For 12 crystals that contain titanium we calculated the mean nearest-neighbour distance and effective electron mass with r2SCAN in VASP, and the results are gathered in the table below.

| crystal | structure | mean nearest-neighbour distance (Å) | electron mass (mₑ) |
|---|---|---|---|
| HfTi2SiO8 | C2/m | 1.865 | 1.16 |
| Zr2TiGeO8 | Cm | 1.888 | 1.59 |
| TiGeO4 | P2_1/c | 1.898 | 1.28 |
| TiSnO3 | Amm2 | 1.923 | 1.11 |
| Zr2TiSnO8 | C222 | 2.009 | 3.24 |
| Mg2HfTiO6 | Fm-3m | 2.095 | 0.32 |
| ZrHf2Ti2O10 | R3m | 2.106 | 1.72 |
| BaNaTiBiO6 | F-43m | 2.157 | 0.35 |
| BaTiSO2 | P4/mmm | 2.292 | 0.43 |
| ZrTiSe4 | Pmmn | 2.549 | 1.24 |
| LiTiAlPd | F-43m | 2.652 | 2.11 |
| ZrTi3Pd4Sn4 | P-43m | 2.684 | 0.83 |

Looking at the effective electron mass, the values span from 0.32 mₑ for Mg2HfTiO6 to 3.24 mₑ for Zr2TiSnO8. No clear trend links the mean nearest-neighbour distance to the effective electron mass in the data shown here. Averaged over the 5 crystals that contain zirconium, the effective electron mass is 1.72 mₑ, compared with 0.97 mₑ for the rest. Mg2HfTiO6 and ZrHf2Ti2O10 match closely in mean nearest-neighbour distance (2.095 Å versus 2.106 Å) but are well apart in effective electron mass, where Mg2HfTiO6 has 0.32 mₑ and ZrHf2Ti2O10 has 1.72 mₑ.